For 8 films with (110) faces, the table gives the ionisation energy, electron affinity and band gap as obtained from HSE06@PBE calculations carried out with GPAW. These calculations start from structures relaxed with PBE, not with the method used for the properties themselves.

```
crystal         crystal structure    film  ionisation energy (eV)  electron affinity (eV)  band gap (eV)
ZrHfO4(110)                I4_1/a   7.2 Å                   7.165                   1.655            5.5
SnTe(110)               rock salt  13.6 Å                   4.630                   3.850            0.8
SnSe2(110)                  I-42d  13.4 Å                   6.793                   4.731            2.1
GaP(110)              zinc blende   3.9 Å                   6.074                   3.441            2.6
Mg2ZnCdO4(110)               P4mm   8.9 Å                   6.099                   3.641            2.5
AlSb(110)             zinc blende  11.0 Å                   5.150                   4.008            1.1
Na2BrF(110)                P4/mmm  14.0 Å                   7.757                   1.811            5.9
NaCl(110)               rock salt   6.0 Å                   7.120                   1.827            5.3
```

Crystals with a higher ionisation energy tend to have a larger band gap as well, although the trend is not without exceptions. SnSe2(110) and GaP(110) go against this trend. SnSe2(110) has the higher ionisation energy of the two (6.793 eV against 6.074 eV), yet its band gap, 2.1 eV, is smaller than that of GaP(110), 2.6 eV.